# A look at the elastic constant C44 and volume per atom of crystals of three elements

The table below lists the elastic constant C44 and volume per atom of 11 crystals of three elements. I calculated all values with GFN1-xTB in tblite 0.8.0.

```
crystal          C44 (GPa)  volume per atom (Å³)
SiGe4Sn5 (R3m)        17.1                28.457
In5As4P (I-4)         21.3                27.753
Si3Ge2Sn3 (R3m)       21.8                26.450
Si2Ge5Sn3 (R3m)       22.4                26.009
GaIn6P7 (R3m)         23.7                25.892
Si6Ge7Sn (R3)         33.5                23.641
Al2AsP (P2_13)        34.9                19.448
Al8AsP7 (R3)          36.4                19.785
GaAlAs2 (P-4m2)       37.3                22.805
B4P3N (P6_3mc)       137.0                10.297
GeSnC14 (P-4m2)      264.5                 7.307
```

As a rule of thumb, the volume per atom and the elastic constant C44 pull in opposite directions here: where the volume per atom is larger, the elastic constant C44 tends to be lower. The rule does not hold for GaAlAs2 compared with Al2AsP. Its volume per atom is larger (22.805 Å³ versus 19.448 Å³), but its elastic constant C44 is higher (37.3 GPa versus 34.9 GPa).